The table below collects the elastic constant C33, elastic constant C44, elastic constant C13 and mean nearest-neighbour distance for 6 crystals that contain oxygen, computed with PBEsol in the unnamed plane-wave code.

```json
[
  {"crystal": "Lu3AlO6 (R-3)", "C33 (GPa)": 228, "C44 (GPa)": 72.0, "C13 (GPa)": 127.99, "mean nearest-neighbour distance (Å)": 2.007},
  {"crystal": "Cd2GeSnO6 (R3)", "C33 (GPa)": 198, "C44 (GPa)": 77.2, "C13 (GPa)": 108.69, "mean nearest-neighbour distance (Å)": 1.984},
  {"crystal": "YScO3 (R32)", "C33 (GPa)": 203, "C44 (GPa)": 73.0, "C13 (GPa)": 106.76, "mean nearest-neighbour distance (Å)": 2.141},
  {"crystal": "Ba2ScTaO6 (P4/mmm)", "C33 (GPa)": 270, "C44 (GPa)": 89.6, "C13 (GPa)": 81.44, "mean nearest-neighbour distance (Å)": 2.160},
  {"crystal": "LuGaO3 (R3)", "C33 (GPa)": 215, "C44 (GPa)": 43.2, "C13 (GPa)": 75.46, "mean nearest-neighbour distance (Å)": 2.013},
  {"crystal": "WPbO4 (I4_1/a)", "C33 (GPa)": 95, "C44 (GPa)": 23.7, "C13 (GPa)": 53.23, "mean nearest-neighbour distance (Å)": 1.925}
]
```

On the whole, elastic constant C33 and mean nearest-neighbour distance go up together, in the sense that crystals whose elastic constant C33 is higher mostly have a larger mean nearest-neighbour distance. Not every pair fits. With 228 GPa, Lu3AlO6 has a higher elastic constant C33 than YScO3 (203 GPa), and still its mean nearest-neighbour distance of 2.007 Å is smaller than that of YScO3, 2.141 Å. Of all the crystals here, Ba2ScTaO6 gives the largest mean nearest-neighbour distance, 2.160 Å, and WPbO4 the smallest mean nearest-neighbour distance, 1.925 Å.